## Data set on crystals of the Cu3Au type, with lattice parameter a and density of states near the Fermi level

For 11 crystals of the Cu3Au type, lattice parameter a and density of states near the Fermi level were calculated with MS2 in VASP and are given in the table.

| crystal | a (Å) | DOS within 0.2 eV of the Fermi level (states/eV per atom) |
|---|---|---|
| Ag3Au | 4.062 | 0.260 |
| TaIr3 | 3.877 | 0.324 |
| Nb3Si | 4.045 | 0.977 |
| Ni3Pt | 3.600 | 1.109 |
| MnNi3 | 3.522 | 0.463 |
| Ni3P | 3.441 | 1.017 |
| VIr3 | 3.791 | 0.476 |
| Ir3W | 3.845 | 0.666 |
| TaCo3 | 3.587 | 0.575 |
| Ir3Mo | 3.845 | 0.759 |
| Nb3Sn | 4.208 | 0.984 |

In this set, density of states near the Fermi level and lattice parameter a appeared unrelated. In density of states near the Fermi level, the table spanned 0.260 states/eV per atom (Ag3Au) to 1.109 states/eV per atom (Ni3Pt).